Table of crystals of two elements with their band gap and elastic constant C11

I calculated the band gap and elastic constant C11 for 10 crystals of two elements with RPBE, using SIESTA, and put the results in the table below.

| crystal | structure | band gap (eV) | C11 (GPa) |
|---|---|---|---|
| CdTe | zinc blende | 0.62 | 37 |
| ZrC | zinc blende | 0.53 | 179 |
| ZrO2 | P4_2/mnm | 3.42 | 232 |
| GaAs | Pa-3 | 0.00 | 102 |
| Hf2Co | antifluorite | 0.00 | 237 |
| GaP | wurtzite | 1.35 | 143 |
| GaAs | zinc blende | 0.00 | 99 |
| HfAs | rock salt | 0.00 | 291 |
| CdS | zinc blende | 1.25 | 59 |
| ScAl | CsCl type | 0.00 | 89 |

There's no clear trend linking the band gap to the elastic constant C11 among these crystals. Split the table by whether the crystals contain arsenic: the 3 that do average 0.00 eV in band gap, the others 1.02 eV.

Band gaps calculated with RPBE are usually smaller than measured ones.